We calculated the work function, mean nearest-neighbour distance and surface energy of 10 films with (110) faces with PBEsol, using GPAW 26.7.0. The results are summarized in the table.

| crystal | crystal structure | film | work function (eV) | mean nearest-neighbour distance (Å) | surface energy (J/m²) |
|---|---|---|---|---|---|
| In(110) | bcc | 7.9 Å | 4.037 | 3.2089 | 0.385 |
| LiZn(110) | CsCl type | 12.9 Å | 3.385 | 2.6420 | 0.650 |
| Sn(110) | I4_1/amd | 16.5 Å | 4.350 | 2.9905 | 0.666 |
| LiSc(110) | P4/mmm | 12.5 Å | 3.163 | 2.9376 | 0.927 |
| NiCuAgSn(110) | F-43m | 8.7 Å | 4.518 | 2.5934 | 1.002 |
| Si2GeC(110) | I-42d | 7.0 Å | 4.644 | 1.9876 | 1.590 |
| ZrTiSi4(110) | F222 | 4.3 Å | 3.599 | 2.4633 | 2.011 |
| AlRu(110) | CsCl type | 10.5 Å | 4.802 | 2.5680 | 2.530 |
| Ta(110) | bcc | 9.3 Å | 4.907 | 2.7652 | 2.574 |
| HfOs(110) | CsCl type | 6.8 Å | 4.643 | 2.7438 | 2.896 |

Of all entries, In(110) shows the lowest surface energy, 0.385 J/m², while HfOs(110) shows the highest, 2.896 J/m². Crystals with a larger work function tend to have a higher surface energy as well. One exception is In(110). Its work function of 4.037 eV is larger than the 3.163 eV of LiSc(110), but its surface energy, 0.385 J/m², is lower than that of LiSc(110), 0.927 J/m². The crystals Si2GeC(110) and HfOs(110) have nearly the same work function (4.644 eV and 4.643 eV), but clearly different values of the surface energy: 1.590 J/m² and 2.896 J/m².